**Elastic constant C12, elastic constant C13 and Young's modulus of crystals of space group P3m1**

I calculated the elastic constant C12, elastic constant C13 and Young's modulus of 12 crystals of space group P3m1 with MACE-MPA-0, using MACE, and collected the results in the table below. The column with the mean atomic mass comes from the formulas, not from the calculations.

| crystal | C12 (GPa) | C13 (GPa) | mean atomic mass (u) | Young's modulus (GPa) |
|---|---|---|---|---|
| Cd8TeSe3S4 | 37 | 29.2 | 87.00 | 36.7 |
| ZnInNiBi | 41 | 37.9 | 111.97 | 65.7 |
| Ca4AlGa3Si4H4 | 47 | 30.6 | 32.05 | 95.0 |
| Al6Sb2As3P | 49 | 50.3 | 55.10 | 84.5 |
| MgZnCdSe3 | 52 | 41.7 | 73.17 | 70.6 |
| Si7Sn5 | 53 | 39.3 | 65.85 | 70.3 |
| Si11C | 55 | 47.6 | 26.75 | 118.3 |
| Al6AsP5 | 66 | 54.7 | 32.64 | 111.3 |
| AlGa3In4N8 | 81 | 76.0 | 50.47 | 158.8 |
| AlCuIr | 115 | 120.4 | 94.25 | 178.2 |
| Nb3W2Mo | 210 | 232.5 | 123.72 | 218.5 |
| Ni2Ru5Si2Ge2 | 231 | 144.7 | 74.92 | 95.9 |

I see a tendency for crystals with a higher elastic constant C12 to have a higher elastic constant C13 too, with some exceptions. Compare Si7Sn5 with Al6Sb2As3P. With 53 GPa against 49 GPa, Si7Sn5 has a higher elastic constant C12, yet its elastic constant C13 of 39.3 GPa is lower than the 50.3 GPa of Al6Sb2As3P. The elastic constant C12 ranges from 37 GPa for Cd8TeSe3S4 up to 231 GPa for Ni2Ru5Si2Ge2.